For each of 13 crystals of space group Amm2, the workflow calculated the lattice parameter c, lattice parameter b and Debye temperature with Stillinger-Weber, using LAMMPS 22 Jul 2025. The results are collected in the following table.

```json
[
  {"crystal": "ZnCd3Te3S", "c (Å)": 12.466, "b (Å)": 8.78, "elastic Debye temperature (K)": 212.1},
  {"crystal": "Zn4TeSeS2", "c (Å)": 11.343, "b (Å)": 8.03, "elastic Debye temperature (K)": 317.7},
  {"crystal": "CdHg3TeSeS2", "c (Å)": 12.204, "b (Å)": 8.50, "elastic Debye temperature (K)": 188.5},
  {"crystal": "Zn4Te2SeS", "c (Å)": 11.773, "b (Å)": 8.23, "elastic Debye temperature (K)": 286.3},
  {"crystal": "Hg4TeSeS2", "c (Å)": 12.196, "b (Å)": 8.56, "elastic Debye temperature (K)": 169.9},
  {"crystal": "ZnCd2HgS4", "c (Å)": 11.418, "b (Å)": 8.14, "elastic Debye temperature (K)": 284.3},
  {"crystal": "ZnCd3SeS3", "c (Å)": 11.580, "b (Å)": 8.19, "elastic Debye temperature (K)": 322.2},
  {"crystal": "Zn2Cd2TeSeS2", "c (Å)": 11.732, "b (Å)": 8.25, "elastic Debye temperature (K)": 287.1},
  {"crystal": "ZnCd3TeSe3", "c (Å)": 12.152, "b (Å)": 8.57, "elastic Debye temperature (K)": 246.4},
  {"crystal": "Cd4TeSeS2", "c (Å)": 12.122, "b (Å)": 8.56, "elastic Debye temperature (K)": 263.2},
  {"crystal": "ZnCd3TeSe2S", "c (Å)": 11.992, "b (Å)": 8.51, "elastic Debye temperature (K)": 254.4},
  {"crystal": "Zn4TeSe3", "c (Å)": 11.601, "b (Å)": 8.19, "elastic Debye temperature (K)": 287.4},
  {"crystal": "Cd3HgTeSeS2", "c (Å)": 12.206, "b (Å)": 8.56, "elastic Debye temperature (K)": 233.7}
]
```

In general, a higher Debye temperature goes along with a smaller lattice parameter c in these crystals, with some exceptions. One exception is ZnCd3Te3S compared with Hg4TeSeS2. Although the Debye temperature of ZnCd3Te3S is higher, at 212.1 K against 169.9 K, its lattice parameter c of 12.466 Å is larger than the 12.196 Å of Hg4TeSeS2. The tendency is broken by Zn2Cd2TeSeS2 and ZnCd2HgS4 as well, since Zn2Cd2TeSeS2 has the higher Debye temperature (287.1 K against 284.3 K) while its lattice parameter c, 11.732 Å, is larger than the 11.418 Å of ZnCd2HgS4. The 9 crystals that contain zinc have a mean Debye temperature of 277.5 K, while the remaining crystals average 213.8 K. The Debye temperature drops steadily through the series Zn4TeSeS2 317.7 K, Cd4TeSeS2 263.2 K, Hg4TeSeS2 169.9 K, where one element is replaced by the next one down its group.